# Crystals that contain nitrogen: mean nearest-neighbour distance, density and elastic constant C13

I run rVV10 calculations in the unnamed code for 11 crystals that contain nitrogen, and the table shows the resulting mean nearest-neighbour distance, density and elastic constant C13.

| crystal | structure | mean nearest-neighbour distance (Å) | density (g/cm³) | C13 (GPa) |
|---|---|---|---|---|
| AlN | P-6m2 | 1.8167 | 2.6 | 20.2 |
| ZnCdC2N4 | R-3m | 1.5032 | 4.4 | 76.7 |
| TiN | rock salt | 2.1357 | 5.3 | 120.8 |
| Sc5InSbN5 | P3m1 | 2.1724 | 4.3 | 86.0 |
| CuH12C4N20Cl2 | P4nc | 1.2413 | 2.0 | 14.1 |
| BN | R3m | 1.4528 | 2.3 | -0.9 |
| ZrN | rock salt | 2.3134 | 7.1 | 103.1 |
| B6AsN5 | R32 | 1.5177 | 2.7 | -0.5 |
| BN | P6_3/mmc | 1.4525 | 2.2 | -3.1 |
| CuH12C4N20F2 | P4nc | 1.2194 | 2.1 | 18.6 |
| ZnCN2 | R-3m | 1.4775 | 4.0 | 75.3 |

- BN (P6_3/mmc) has the lowest elastic constant C13, -3.1 GPa, and TiN the highest, 120.8 GPa.
- The density and the elastic constant C13 mostly go together. A higher density usually comes with a higher elastic constant C13.
- BN (R3m) and CuH12C4N20Cl2 go against this: BN (R3m) has the higher density (2.3 g/cm³ against 2.0 g/cm³), yet its elastic constant C13 is lower, -0.9 GPa against 14.1 GPa.
- I find the same kind of exception when I compare B6AsN5 with CuH12C4N20F2. With 2.7 g/cm³ against 2.1 g/cm³, B6AsN5 has the higher density, and still its elastic constant C13 is lower: -0.5 GPa, where CuH12C4N20F2 gives 18.6 GPa.

Calculations of this kind cannot show that all of these crystals can be made. Some of them exist only on paper.